### Calculated surface energy, density of states near the Fermi level and mean nearest-neighbour distance for films that contain carbon

Let us work through a set of 10 films that contain carbon. Their surface energy, density of states near the Fermi level and mean nearest-neighbour distance were calculated with GPAW 26.7.0 at the PBE level and are listed below.

```
crystal	crystal structure	film	surface energy (J/m²)	DOS within 0.2 eV of the Fermi level (states/eV per atom)	mean nearest-neighbour distance (Å)
TiNbC2(10-10)	R-3m	4.5 Å	3.9	0.714	2.0292
FeBC(10-10)	P6_3mc	7.1 Å	2.0	0.549	1.7438
NbC(10-10)	P6_3/mmc	12.8 Å	2.0	0.490	2.1169
HfNbC2(11-20)	R-3m	6.4 Å	3.3	0.437	2.1145
TaNb2C3(10-10)	P-3m1	8.2 Å	3.1	0.376	2.0934
WSiC2(11-20)	P3m1	9.3 Å	2.0	0.350	1.9070
MoSi3C4(11-20)	P3m1	4.7 Å	2.2	0.292	1.8433
Si5C(11-20)	P3m1	5.4 Å	0.9	0.276	2.1151
Si3C(11-20)	R3m	6.8 Å	0.9	0.266	1.9919
Si2Ge3C3(11-20)	P3m1	8.2 Å	0.7	0.265	1.9310
```

Comparing the columns, crystals with a higher density of states near the Fermi level mostly have a higher surface energy as well. An exception appears with FeBC(10-10) and TaNb2C3(10-10). Although FeBC(10-10) has the higher density of states near the Fermi level (0.549 states/eV per atom against 0.376 states/eV per atom), its surface energy of 2.0 J/m² is lower than the 3.1 J/m² of TaNb2C3(10-10). Among the crystals, 4 contain niobium. Their surface energy averages 3.1 J/m², and that of the other crystals averages 1.4 J/m².